Computed surface energy and net spin moment per atom for a set of films with (010) faces

Using GPAW at the PBEsol level, we have calculated the surface energy and net spin moment per atom of 14 films with (010) faces. The results are collected in the table below.

| crystal | crystal structure | film | surface energy (J/m²) | net moment per atom (μB) |
|---|---|---|---|---|
| Na2CuF4(010) | P2_1/c | 9.2 Å | 0.456 | 0.14 |
| FeTe2(010) | Pnnm | 15.4 Å | 1.069 | 0.21 |
| Nb2VWO8(010) | Cmm2 | 6.8 Å | 0.964 | 0.23 |
| NbMn(010) | Cmmm | 8.9 Å | 2.236 | 0.30 |
| NbVO4(010) | Pmma | 7.8 Å | 0.639 | 0.33 |
| MgCoF4(010) | Cmmm | 13.2 Å | 0.596 | 0.50 |
| CoNiRu(010) | Pmm2 | 5.3 Å | 3.045 | 0.52 |
| MnFeB2(010) | Pmc2_1 | 4.0 Å | 3.453 | 0.66 |
| MgFeF4(010) | Cmmm | 10.2 Å | 0.620 | 0.67 |
| Na2MnCl4(010) | Pbam | 11.7 Å | 0.256 | 0.71 |
| MnCd2S3(010) | Imm2 | 12.1 Å | 0.426 | 0.83 |
| MnSbS2Br(010) | C2/m | 3.8 Å | 0.252 | 1.00 |
| MnCoSi(010) | Pnma | 5.4 Å | 2.733 | 1.27 |
| Fe2Co2NiPt(010) | Amm2 | 7.3 Å | 2.696 | 1.67 |

Comparison of the net spin moment per atom with the surface energy reveals no consistent trend across these crystals.